**Computed maximum shift of a host atom and outward shift of the neighbours for point defects in crystals that contain gallium**

This table gives calculated values, not measured ones: the maximum shift of a host atom and outward shift of the neighbours of 10 point defects in crystals that contain gallium, obtained with PBEsol in the unnamed plane-wave code.

```
crystal         crystal structure                                                defect  max. shift of a host atom (Å)  mean outward shift of neighbours (Å)
LaGa3Pd2                   P6/mmm                   Ga-on-Pd antisite, cell of 36 atoms                           0.05                                 0.049
Sc2GaInO6                      R3     In-on-Sc antisite (site 1 of 2), cell of 40 atoms                           0.07                                 0.051
Nb3Ga                       Pm-3n                          Nb vacancy, cell of 31 atoms                           0.20                                 0.002
AlGa3AsN3                    P3m1             N vacancy (site 3 of 6), cell of 47 atoms                           0.20                                −0.079
Sc6GaTe2                    P-62m    Te-on-Sc antisite (12-fold site), cell of 27 atoms                           0.38                                 0.028
GaInS2                     Pmn2_1                          In vacancy, cell of 31 atoms                           0.61                                 0.028
Al3Ga4InSb6As2                 Pm            Sb vacancy (site 6 of 6), cell of 31 atoms                           0.77                                −0.260
GaIn3As4                     Amm2  As vacancy (next to 1 Ga and 3 In), cell of 31 atoms                           0.80                                −0.174
Ga8In2Sb5As5                   Cm            As vacancy (site 5 of 5), cell of 39 atoms                           0.90                                −0.284
AlGa3SbAs2P                    Cm                           P vacancy, cell of 31 atoms                           0.93                                −0.212
```

A larger maximum shift of a host atom tends to go with a smaller outward shift of the neighbours in this table. Counter to this tendency, the outward shift of the neighbours of the In vacancy in GaInS2 (0.028 Å) is larger than that of the N vacancy in AlGa3AsN3 (−0.079 Å), even though the maximum shift of a host atom of the In vacancy in GaInS2 is larger (0.61 Å vs 0.20 Å).